## Calculated shear modulus, lattice parameter c, bulk modulus and formation energy across crystals of space group P3m1 that contain carbon

Calculations with PBEsol in the unnamed code supplied the shear modulus, lattice parameter c, bulk modulus and formation energy shown here for 10 crystals of space group P3m1 that contain carbon.

```json
[
  {"crystal": "TiMo3CN3", "shear modulus (GPa)": 248, "c (Å)": 11.18, "bulk modulus (GPa)": 353.37, "formation energy (eV/atom)": -0.78},
  {"crystal": "ZrMo3CN3", "shear modulus (GPa)": 223, "c (Å)": 11.44, "bulk modulus (GPa)": 334.85, "formation energy (eV/atom)": -0.70},
  {"crystal": "NbMo3CN3", "shear modulus (GPa)": 252, "c (Å)": 11.32, "bulk modulus (GPa)": 367.05, "formation energy (eV/atom)": -0.68},
  {"crystal": "TaNb3CN3", "shear modulus (GPa)": 56, "c (Å)": 11.93, "bulk modulus (GPa)": 237.85, "formation energy (eV/atom)": -0.64},
  {"crystal": "Si4GeC5", "shear modulus (GPa)": 178, "c (Å)": 12.72, "bulk modulus (GPa)": 214.70, "formation energy (eV/atom)": -0.13},
  {"crystal": "TaSi3C4", "shear modulus (GPa)": 118, "c (Å)": 10.59, "bulk modulus (GPa)": 215.37, "formation energy (eV/atom)": -0.07},
  {"crystal": "NbSi3C4", "shear modulus (GPa)": 103, "c (Å)": 10.61, "bulk modulus (GPa)": 211.58, "formation energy (eV/atom)": -0.05},
  {"crystal": "MoSi3C4", "shear modulus (GPa)": 142, "c (Å)": 10.57, "bulk modulus (GPa)": 224.78, "formation energy (eV/atom)": 0.01},
  {"crystal": "Si4SnC5", "shear modulus (GPa)": 151, "c (Å)": 13.06, "bulk modulus (GPa)": 198.06, "formation energy (eV/atom)": 0.05},
  {"crystal": "Si2Ge3C", "shear modulus (GPa)": 57, "c (Å)": 9.19, "bulk modulus (GPa)": 92.22, "formation energy (eV/atom)": 0.39}
]
```

- Bulk modulus and formation energy tend to move in opposite directions here: where the bulk modulus is higher, the formation energy is usually lower.
- Consider MoSi3C4 and Si4GeC5. Although the bulk modulus of MoSi3C4 is higher (224.78 GPa against 214.70 GPa), its formation energy is higher: 0.01 eV/atom against -0.13 eV/atom.
- Averaged over the 6 crystals that contain silicon, the bulk modulus is 192.78 GPa. For the rest, it is 323.28 GPa.
- Values of bulk modulus range from 92.22 GPa for Si2Ge3C up to 367.05 GPa for NbMo3CN3.